# Calculated change in volume per atom and maximum gap near the Fermi level of tin-doped crystals

This table collects the change in volume per atom and maximum gap near the Fermi level of 15 tin-doped crystals. The values come from rev-vdW-DF2 calculations carried out in VASP 6.6.1.

```
crystal,crystal structure,defect,change in volume (%),max. gap near the Fermi level (eV)
GeBi2Te4,R-3m,"Sn-doped, cell of 28 atoms",-1.23,0.4
AgBiSCl2,Cmcm,"Sn-doped, cell of 30 atoms",-0.90,1.1
BiBr3,C2/m,"Sn-doped, cell of 32 atoms",-0.89,1.5
PbO,P4/nmm,"Sn-doped, cell of 32 atoms",-0.84,1.2
GeSb2Se4,R3m,"Sn-doped, cell of 28 atoms",-0.80,0.2
BiIO,P4/nmm,"Sn-doped, cell of 24 atoms",-0.72,1.0
GeSb2S4,R3m,"Sn-doped, cell of 28 atoms",-0.63,0.2
GeBiSbS4,R3m,"Sn-doped, cell of 28 atoms",-0.37,0.2
Sb2Te2Se,R3m,"Sn-doped, cell of 35 atoms",-0.24,0.3
ScGe2SbTe5,P3m1,"Sn-doped, cell of 36 atoms",0.03,0.3
Ge2SeS,Pmn2_1,"Sn-doped, cell of 32 atoms",1.17,0.9
GaBP2,R3m,"Sn-doped, cell of 28 atoms",1.60,0.3
WS2,P6_3/mmc,"Sn-doped, cell of 24 atoms",3.97,0.4
MnPS3,C2/m,"Sn-doped, cell of 30 atoms",4.31,0.7
BN,P-6m2,"Sn-doped, cell of 36 atoms",18.11,2.8
```

Sn-doped BN shows the largest change in volume per atom of the set, 18.11 %, and Sn-doped GeBi2Te4 the smallest, -1.23 %. Knowing the change in volume per atom of a crystal in this table says little about its maximum gap near the Fermi level.